For 10 crystals of space group I-4m2, Debye temperature and maximum zone-centre phonon frequency without LO shift were computed. The method was PET-OMat-S, and the program was UPET. The table shows the results.

```json
[
  {"crystal": "Hg5SeS4", "elastic Debye temperature (K)": 167.0, "max. phonon at Γ, no LO shift (cm⁻¹)": 246.74},
  {"crystal": "Zn5TeSe2S2", "elastic Debye temperature (K)": 278.8, "max. phonon at Γ, no LO shift (cm⁻¹)": 289.39},
  {"crystal": "Mg5TeS4", "elastic Debye temperature (K)": 301.4, "max. phonon at Γ, no LO shift (cm⁻¹)": 379.15},
  {"crystal": "HfPtRuSi2", "elastic Debye temperature (K)": 363.1, "max. phonon at Γ, no LO shift (cm⁻¹)": 558.04},
  {"crystal": "AlB2Sb2P", "elastic Debye temperature (K)": 364.7, "max. phonon at Γ, no LO shift (cm⁻¹)": 595.12},
  {"crystal": "Si4Ge5Sn", "elastic Debye temperature (K)": 371.5, "max. phonon at Γ, no LO shift (cm⁻¹)": 387.54},
  {"crystal": "GdCoAgB2", "elastic Debye temperature (K)": 385.1, "max. phonon at Γ, no LO shift (cm⁻¹)": 632.19},
  {"crystal": "TiNiRuSi2", "elastic Debye temperature (K)": 430.3, "max. phonon at Γ, no LO shift (cm⁻¹)": 529.81},
  {"crystal": "Ga2BAsP2", "elastic Debye temperature (K)": 443.8, "max. phonon at Γ, no LO shift (cm⁻¹)": 621.96},
  {"crystal": "MnCoB2", "elastic Debye temperature (K)": 751.3, "max. phonon at Γ, no LO shift (cm⁻¹)": 737.81}
]
```

MnCoB2 has the highest maximum zone-centre phonon frequency without LO shift in the table, 737.81 cm⁻¹. The lowest maximum zone-centre phonon frequency without LO shift belongs to Hg5SeS4, with 246.74 cm⁻¹. Where the Debye temperature is higher, the maximum zone-centre phonon frequency without LO shift is mostly higher too.

Si4Ge5Sn and HfPtRuSi2 break the trend. The Debye temperature is higher for Si4Ge5Sn (371.5 K) than for HfPtRuSi2 (363.1 K). The maximum zone-centre phonon frequency without LO shift is lower for Si4Ge5Sn (387.54 cm⁻¹) than for HfPtRuSi2 (558.04 cm⁻¹). The Debye temperature is almost equal for AlB2Sb2P (364.7 K) and Si4Ge5Sn (371.5 K). The maximum zone-centre phonon frequency without LO shift is not: 595.12 cm⁻¹ for AlB2Sb2P, 387.54 cm⁻¹ for Si4Ge5Sn. The crystals that contain sulfur number 3. Their maximum zone-centre phonon frequency without LO shift is 305.09 cm⁻¹ on average, against 580.35 cm⁻¹ for the others.